**Table of crystals that contain fluorine with volume per atom and density**

I computed volume per atom and density for 19 crystals that contain fluorine with PET-OMat-S, using UPET 0.3.1. The results are in the table. The mean atomic mass is not a calculated result. It follows from the formula.

```
crystal          structure  volume per atom (Å³)  density (g/cm³)  mean atomic mass (u)
CsTlF3               Fm-3m                23.148            5.657                    79
BaHgF4                R-3m                17.795            6.437                    69
Cs2VTlF6             Fm-3m                20.862            5.056                    64
SrBrF               P4/nmm                22.710            4.546                    62
Rb2SnF6              P-3m1                18.254            4.080                    45
CsMgF3    cubic perovskite                15.400            4.619                    43
SrF2                  Pnma                15.399            4.515                    42
ZrNF          half-Heusler                11.760            5.847                    41
LaH2F               P6/mmm                17.707            3.749                    40
CuClF         half-Heusler                14.552            4.488                    39
CuSnF6                 R-3                14.006            4.390                    37
Rb2KAlF6             Fm-3m                17.149            3.399                    35
VClF2               P4/mmm                18.687            2.763                    31
NaCoF3                Cmcm                11.938            3.865                    28
TiOF                  R-3m                10.477            4.378                    28
K2NaCrF6             Fm-3m                14.995            2.959                    27
NaScF4                 P-6                11.032            3.611                    24
CaMgF4              P4/mmm                12.181            3.189                    23
BeF2              fluorite                 7.961            3.268                    16
```

The volume per atom ranges from 7.961 Å³ for BeF2 to 23.148 Å³ for CsTlF3. A higher mean atomic mass tends to go with a larger volume per atom, though not in every case. One exception: SrF2 has a higher mean atomic mass than VClF2, 42 u against 31 u, but its volume per atom is smaller, 15.399 Å³ against 18.687 Å³. Mean volume per atom: 19.803 Å³ for the 3 crystals that contain caesium, 14.788 Å³ for the rest.